# Films that contain silicon: calculated work function and density of states near the Fermi level

The values in the table were obtained from PBE calculations in Quantum ESPRESSO and cover the work function and density of states near the Fermi level of 10 films that contain silicon.

```
crystal,crystal structure,film,work function (eV),DOS within 0.2 eV of the Fermi level (states/eV per atom)
TiSi(010),–,"8 Å, Ti at the surface",3.602,0.867
Ti2SiGe(100),C2/m,6.6 Å,3.634,0.682
MnCoSi(100),Pnma,11.4 Å,4.079,0.580
SiSn(100),Pmma,"8.6 Å, H-capped",4.088,0.044
TaSiC2(11-20),P6_3mc,4.8 Å,4.197,0.435
ZrTiSi2Ge2(100),C2,4.4 Å,4.464,0.570
Fe2Si(10-10),P-3m1,13.6 Å,4.626,0.644
Ni2SiGe(010),P2_1/m,6.9 Å,4.652,0.463
WMoSi2Ge2(110),C2/m,6.1 Å,4.857,0.674
CoNiSi2(100),P2_1,8.9 Å,4.932,0.599
```

The values did not reveal any clear link between the density of states near the Fermi level and the work function. The density of states near the Fermi level ranged from 0.044 states/eV per atom for SiSn(100) to 0.867 states/eV per atom for TiSi(010), so these two crystals had the lowest and the highest density of states near the Fermi level in the set.